**Table of density and lattice parameter a for crystals of space group I4_1/a that contain oxygen**

This table holds density and lattice parameter a for 10 crystals of space group I4_1/a that contain oxygen. The values come from LDA calculations in Quantum ESPRESSO. No calculation enters the mean atomic mass, which follows from the formula.

```
crystal,density (g/cm³),mean atomic mass (u),a (Å)
SrWO4,6.7,55.9,5.344
SrAu2O4,9.7,77.9,6.093
CaWO4,6.5,48.0,5.158
ZrHfO4,8.6,55.6,5.017
WPbO4,8.9,75.8,5.401
BaWO4,6.7,64.2,5.566
BaMoO4,5.2,49.5,5.528
AgTcO4,6.1,44.8,5.141
HfSiO4,7.9,45.1,4.686
HfGeO4,8.7,52.5,4.816
```

Crystals with a larger lattice parameter a mostly have a higher mean atomic mass. One exception: CaWO4 has a larger lattice parameter a than ZrHfO4 (5.158 Å against 5.017 Å), while its mean atomic mass is lower (48.0 u against 55.6 u). The lattice parameter a increases at every step of the series CaWO4 5.158 Å, SrWO4 5.344 Å, BaWO4 5.566 Å, where one element moves down a group. The largest lattice parameter a belongs to SrAu2O4, the smallest to HfSiO4. The lattice parameter a averages 4.840 Å over the 3 crystals that contain hafnium and 5.462 Å over all others.